## Change in volume per atom and maximum gap near the Fermi level for a set of gallium-doped crystals

Below are the change in volume per atom and maximum gap near the Fermi level of 13 gallium-doped crystals. The values come from PBEsol calculations done in the unnamed plane-wave code, not from measurement.

| crystal | crystal structure | defect | change in volume (%) | max. gap near the Fermi level (eV) |
|---|---|---|---|---|
| MgZn3O4 | Cm | Ga-doped, −2.4% biaxial strain in the (11-20) plane, cell of 32 atoms | 0.5 | 0.9 |
| AlInO3 | P6_3/mmc | Ga-doped, cell of 40 atoms | 0.7 | 2.2 |
| CaSnO3 | R-3 | Ga-doped, cell of 40 atoms | -1.1 | 3.1 |
| SnSiO4 | C222_1 | Ga-doped, cell of 24 atoms | -0.7 | 3.0 |
| K4ZnP2 | R-3m | Ga-doped, +3% biaxial strain in the (0001) plane, cell of 28 atoms | 0.0 | 0.7 |
| Cd4HgTe5 | I-4 | Ga-doped, cell of 30 atoms | -0.1 | 0.2 |
| CdSe | wurtzite | Ga-doped, cell of 36 atoms | -0.2 | 0.4 |
| MgZn7O8 | Amm2 | Ga-doped, cell of 32 atoms | 0.7 | 0.8 |
| MnNiF4 | Cmmm | Ga-doped, cell of 24 atoms | 2.3 | 0.8 |
| MgCu2SiS4 | Pmn2_1 | Ga-doped, cell of 32 atoms | 1.1 | 1.7 |
| Cd2SnO4 | Pbam | Ga-doped, cell of 28 atoms | -0.9 | 0.3 |
| Zn3Cd2Se4S | R3m | Ga-doped, cell of 40 atoms | -0.2 | 0.5 |
| Zn4SeS3 | P-43m | Ga-doped, cell of 32 atoms | 1.3 | 1.4 |

At the top of the range in maximum gap near the Fermi level sits Ga-doped CaSnO3 with 3.1 eV, and at the bottom Ga-doped Cd4HgTe5 with 0.2 eV. No clear tendency links the change in volume per atom to the maximum gap near the Fermi level in this table. The mean maximum gap near the Fermi level is 0.3 eV among the 4 crystals that contain cadmium and 1.6 eV among all others.